## Crystals that contain lead, volume per atom, density and maximum zone-centre phonon frequency without LO shift

The following 13 crystals that contain lead are listed with their volume per atom, density and maximum zone-centre phonon frequency without LO shift, as calculated in MACE with MACE-MPA-0.

```
crystal     structure  volume per atom (Å³)  density (g/cm³)  max. phonon at Γ, no LO shift (cm⁻¹)
Pb2TeSe          P3m1                41.444              6.2                                   110
CaNb2PbO6      P4/mmm                13.479              6.5                                   604
ZnPb2S3         P-3m1                23.299              6.8                                   260
Ba2RuPbO6      P4/mmm                15.203              7.4                                   619
CdPbTe2          C2/m                31.972              7.5                                   102
SrHfNbPbO6      F-43m                14.124              7.8                                   697
BaSn3Pb2O9     P4/mmm                14.210              8.2                                   681
Zr2HfPb3O9         Pm                15.039              8.3                                   712
ScTaPb2O6        Pmm2                14.176              8.6                                   704
HfNb2Pb3O9       Cmmm                14.090              8.9                                   635
HfNbPb2O6        I4mm                14.453              9.0                                   694
MnCoCuPb        F-43m                15.153             10.5                                   167
Pd4SiPb          Pmmn                16.831             10.9                                   364
```

The volume per atom of Pb2TeSe, 41.444 Å³, is the largest in the table. That of CaNb2PbO6, 13.479 Å³, is the smallest. In most cases, the higher the maximum zone-centre phonon frequency without LO shift, the smaller the volume per atom. Against the tendency: maximum zone-centre phonon frequency without LO shift 712 cm⁻¹ for Zr2HfPb3O9 and 604 cm⁻¹ for CaNb2PbO6, volume per atom 15.039 Å³ and 13.479 Å³. The volume per atom of Zr2HfPb3O9 is thus larger despite its higher maximum zone-centre phonon frequency without LO shift. The 8 crystals that contain oxygen have a mean volume per atom of 14.347 Å³, the others one of 25.740 Å³.